For 15 crystals of two elements, the table gives the net spin moment per atom and Fermi velocity. The calculations used PBEsol as implemented in GPAW. The crystal structures had been relaxed beforehand with PBE.

| crystal | structure | net moment per atom (μB) | mean Fermi velocity (×10⁵ m/s) |
|---|---|---|---|
| TiCu | Pmma | 0.00 | 2.333 |
| CrH2 | fluorite | 0.25 | 3.228 |
| NiPd | R-3m | 0.54 | 2.820 |
| CoCu | NiAs type | 0.79 | 3.167 |
| CoAg | WC type | 0.88 | 3.027 |
| CoPt | R-3m | 1.07 | 3.843 |
| Co2Ag | CdI2 type | 1.12 | 4.209 |
| CoPt | P4/mmm | 1.14 | 3.718 |
| MnAl | P4/mmm | 1.16 | 4.640 |
| Co2Cu | P4/mmm | 1.20 | 2.331 |
| Co3Cu | P-6m2 | 1.21 | 2.762 |
| CrSb | NiAs type | 1.39 | 4.590 |
| FeNi | P4/nmm | 1.54 | 3.025 |
| MnBi | NiAs type | 1.75 | 5.280 |
| FeCo3 | P-3m1 | 1.80 | 2.628 |

The net spin moment per atom and the Fermi velocity show no clear relation in this table. At 1.80 μB, the net spin moment per atom of FeCo3 is the largest in the set. The net spin moment per atom of TiCu is the smallest, at 0.00 μB.